For 12 crystals of the WC type we have calculated the volume per atom and density with PBEsol, using the unnamed plane-wave code, and the results are collected in the following table. One column stands apart: the mean atomic mass is fixed by the formula and is not a result of the calculations.

| crystal | volume per atom (Å³) | density (g/cm³) | mean atomic mass (u) |
|---|---|---|---|
| TaAs | 17.0 | 12.5 | 127.94 |
| TiAu | 16.5 | 12.3 | 122.42 |
| TaSb | 20.5 | 12.3 | 151.35 |
| TaS | 15.0 | 11.8 | 106.50 |
| BiP | 24.0 | 8.3 | 119.98 |
| MoP | 13.8 | 7.6 | 63.46 |
| NbP | 15.6 | 6.6 | 61.94 |
| AlSn | 24.4 | 5.0 | 72.85 |
| TiS | 14.3 | 4.6 | 39.96 |
| BaS | 31.2 | 4.5 | 84.70 |
| TiAl | 16.2 | 3.8 | 37.42 |
| KLi | 43.9 | 0.9 | 23.02 |

The highest density in the table belongs to TaAs (12.5 g/cm³), the lowest to KLi (0.9 g/cm³). Crystals with a higher density tend to have a higher mean atomic mass as well, though the rule is not without exceptions. NbP is an exception: its density is higher than that of BaS (6.6 g/cm³ against 4.5 g/cm³), yet its mean atomic mass is lower, 61.94 u against 84.70 u. One might expect BaS, with its heavier atoms, to be the denser crystal. It is the less dense one because its volume per atom is 31.2 Å³, against 15.6 Å³ for NbP, and density is mean atomic mass divided by this volume. It is useful to split the table. The 3 crystals that contain tantalum average 12.2 g/cm³ in density, while the others average 6.0 g/cm³.